# Point defects in crystals that contain oxygen: change in volume per atom and distance to the site's neighbours

Table entries give the change in volume per atom and distance to the site's neighbours for 12 point defects in crystals that contain oxygen. These values come from MACE-MPA-0 calculations carried out in MACE.

\begin{tabular}{lrrrr}
\hline
crystal & crystal structure & defect & change in volume (\%) & mean distance to neighbours (Å) \\
\hline
Ba2PbO4 & I4/mmm & 5\% F & 1.807 & 2.5608 \\
ZrTiPb2O6 & P4mm & In-doped, cell of 40 atoms & -0.702 & 2.3033 \\
LiTaO3 & R3c & Mn-doped, cell of 40 atoms & 2.546 & 2.2650 \\
ScAlIn2O6 & R3 & 12.5\% Zn & -0.477 & 2.2389 \\
BaTiO3 & Cmm2 & H-doped, +2.4\% biaxial strain in the (110) plane, cell of 30 atoms & 0.564 & 2.1820 \\
CdSnO3 & R32 & Ga-doped, cell of 30 atoms & -2.196 & 2.1134 \\
SnSiO4 & C222\_1 & In-doped, cell of 24 atoms & 2.356 & 2.0578 \\
Zn3CdO4 & R3m & 25\% N & -0.778 & 2.0577 \\
AlInCu2O4 & P2/m & N-doped, cell of 32 atoms & 0.378 & 1.9959 \\
Ca2SnO4 & Pbam & Si-doped, cell of 28 atoms & -3.795 & 1.9175 \\
BaSrRu2O6 & Imm2 & 16.7\% N & 0.489 & 1.8250 \\
Al2SiGeO7 & Cm & 3.57\% F & 1.358 & 1.7436 \\
\hline
\end{tabular}

The change in volume per atom ranges from -3.795 % for Si-doped Ca2SnO4 to 2.546 % for Mn-doped LiTaO3. In this table, the distance to the site's neighbours and the change in volume per atom show no clear relation. In-doped SnSiO4 and Zn3CdO4 with 25% N have nearly the same distance to the site's neighbours, at 2.0578 Å and 2.0577 Å. Their changes in volume per atom, however, differ clearly: 2.356 % and -0.778 %. Averaged over the 3 crystals that contain tin, the change in volume per atom is -1.212 %. The remaining crystals average 0.576 %.